# Maximum gap near the Fermi level, change in volume per atom and distance to the site's neighbours of point defects in crystals that contain yttrium

Calculations with r2SCAN+D3(BJ), run in the unnamed code, supply the maximum gap near the Fermi level, change in volume per atom and distance to the site's neighbours of the 8 point defects in crystals that contain yttrium in the table.

```
crystal	crystal structure	defect	max. gap near the Fermi level (eV)	change in volume (%)	mean distance to neighbours (Å)
YSc2In2N5	R3m	Zr-doped, cell of 40 atoms	1.34	-1.0	2.277
LaYNb2O8	C2	Ti-doped, cell of 24 atoms	3.92	-0.8	1.856
YSc2InN4	I-4m2	Zn-doped, −0.75% biaxial strain in the (001) plane, cell of 40 atoms	1.12	-0.1	2.340
SrYCuSe3	Cmcm	16.7% Pd	1.30	0.1	2.585
Y3Sc4N7	C2/m	8.33% Ca	0.57	1.2	2.426
YN	rock salt	As-doped, cell of 54 atoms	0.36	2.4	2.628
LuYO2F2	R3m	S-doped, cell of 24 atoms	4.85	7.2	2.785
YTaO4	P2/c	6.25% Se	3.69	11.5	2.464
```

The change in volume per atom ranges from −1.0 % for Zr-doped YSc2In2N5 to 11.5 % for YTaO4 with 6.25% Se. On the whole, the distance to the site's neighbours grows with the change in volume per atom: where the change in volume per atom is larger, the distance to the site's neighbours is mostly larger too. YTaO4 with 6.25% Se and As-doped YN run against this trend: YTaO4 with 6.25% Se has the larger change in volume per atom (11.5 % against 2.4 %), yet its distance to the site's neighbours is smaller, 2.464 Å against 2.628 Å.